**Table of outward shift of the neighbours and maximum shift of a host atom for point defects in crystals that contain cadmium**

For 9 point defects in crystals that contain cadmium, the outward shift of the neighbours and maximum shift of a host atom were calculated with MACE-MPA-0 using MACE, and the results are given below.

```
crystal     crystal structure                                               defect  mean outward shift of neighbours (Å)  max. shift of a host atom (Å)
Zn2Cd5Se6S                R3m    Cd-on-Zn antisite (site 2 of 2), cell of 42 atoms                                 0.156                            0.2
CdCl2                       –                  Cd vacancy, sheet, cell of 35 atoms                                 0.164                            0.2
ZnCdSn2As4                I-4                         Zn vacancy, cell of 39 atoms                                −0.237                            0.2
MgGa4CdO8               F-43m                  Cd-on-Ga antisite, cell of 28 atoms                                 0.212                            0.3
Mg2Zn3CdO6               P3m1            O vacancy (site 4 of 6), cell of 35 atoms                                −0.218                            0.3
Cd2SeS                    R3m                         Se vacancy, cell of 27 atoms                                −0.333                            0.7
MgZn2CdS4                P3m1  S vacancy (next to 1 Cd and 3 Zn), cell of 31 atoms                                −0.071                            0.9
Cd2Sn2Sb3P                 C2                         Sn vacancy, cell of 31 atoms                                −0.713                            2.3
CdSnAsP                   R3m                         Sn vacancy, cell of 27 atoms                                −0.778                            2.5
```

- A mean maximum shift of a host atom of 1.7 Å holds for the 3 crystals that contain tin, and a mean of 0.4 Å for all others.
- Where the maximum shift of a host atom is larger, the outward shift of the neighbours is usually smaller.
- The tendency does not hold for the Cd-on-Ga antisite in MgGa4CdO8 and the Zn vacancy in ZnCdSn2As4. With 0.3 Å against 0.2 Å, the Cd-on-Ga antisite in MgGa4CdO8 leads in maximum shift of a host atom, while its outward shift of the neighbours of 0.212 Å is larger than the −0.237 Å of the Zn vacancy in ZnCdSn2As4.